For 9 crystals that contain zirconium, the band gap and effective hole mass were calculated with PW91 using SIESTA. The results are collected in the following table. Prior to these calculations, all structures had been relaxed using PBEsol. The mean atomic mass is not a product of the calculations. It is fixed by the chemical formula.

```
crystal    structure  band gap (eV)  mean atomic mass (u)  hole mass (mₑ)
BaSrZr2O6       Amm2           3.22                  50.3             1.3
BaZrB2O6         R-3           4.29                  34.6             3.3
ZrSiSn2O8       P3m1           2.76                  40.4             3.0
Sr2ZrSnO6       P4/m           3.19                  48.1             1.2
Ca2ZrTiO6     P4/mmm           1.63                  31.5             1.4
BaZrAl2O6     P4/mmm           1.70                  37.9             0.8
BaZrGa2O6     P4/mmm           1.58                  46.4             1.1
Lu2Zr2O7       Fd-3m           2.25                  58.6             1.2
Zr3SnO8          R-3           3.28                  43.4             3.5
```

The largest band gap in the table belongs to BaZrB2O6, at 4.29 eV. The smallest belongs to BaZrGa2O6, at 1.58 eV. On the whole, the effective hole mass is larger where the band gap is larger, though the tendency is not strict.

Comparing Sr2ZrSnO6 with Ca2ZrTiO6 gives a counterexample. The band gap is larger for Sr2ZrSnO6 (3.19 eV against 1.63 eV), while the effective hole mass is smaller (1.2 mₑ against 1.4 mₑ). For BaSrZr2O6 and Zr3SnO8 the band gap is 3.22 eV and 3.28 eV, nearly equal, whereas the effective hole mass is clearly different, 1.3 mₑ and 3.5 mₑ.